Volume per atom and Debye temperature for a set of crystals of space group P4/mmm

Below are calculated values of volume per atom and Debye temperature for 9 crystals of space group P4/mmm. The calculations used PET-MAD-S 1.6 in UPET 0.3.1.

```
crystal,volume per atom (Å³),elastic Debye temperature (K)
Hf2CN,12.1,510
Al2RhRu,13.2,536
TaNbRu2,15.9,267
HfAl,18.4,325
Zr2TiAl,20.0,296
Ge2SeS,21.2,317
CsNaF2,22.1,230
BaHfZn2,23.7,207
AgInTe2,27.3,203
```

Where the volume per atom is larger, the Debye temperature is mostly lower. Compare Ge2SeS with TaNbRu2. The volume per atom of Ge2SeS is larger, at 21.2 Å³ versus 15.9 Å³. Its Debye temperature, at 317 K versus 267 K, is higher all the same.